The maximum atomic spin moments of 12 crystals that contain manganese were calculated with LDA in VASP 6.6.1, and the results are collected in the following table. We start from structures that had already been relaxed with PBE. The mean atomic mass is simply obtained from the formula of each crystal, not from the calculations.

| crystal | mean atomic mass (u) | max. spin moment of an atom (μB) |
|---|---|---|
| Mn2HgIr4Ge (R-3m) | 144 | 3.307 |
| Mn3Co3Sb2As (P-62m) | 73 | 2.876 |
| MnCoCuPd (Pmm2) | 71 | 3.335 |
| MnFeGe2 (P2_1) | 64 | 1.845 |
| VMnB2Se6 (R-3) | 60 | 3.943 |
| Mn3SnC (R-3m) | 59 | 1.398 |
| Mn3Fe2Ni5 (P4/mmm) | 57 | 3.398 |
| Mn3Co3AsP2 (P-62m) | 53 | 2.659 |
| MnCdO2 (R-3m) | 50 | 4.346 |
| RbMnCuN2 (P-4m2) | 46 | 2.650 |
| Mn2NiS4 (spinel) | 42 | 2.407 |
| K3Mn2Cl7 (I4/mmm) | 40 | 4.405 |

The maximum atomic spin moment is largest for K3Mn2Cl7, at 4.405 μB, and smallest for Mn3SnC, at 1.398 μB. Sorting the crystals by mean atomic mass leaves the maximum atomic spin moment scattered, so within this table the two are not clearly related. Compare VMnB2Se6 and Mn3SnC. Their mean atomic mass is almost equal (60 u and 59 u), while the maximum atomic spin moment is 3.943 μB for the first and 1.398 μB for the second.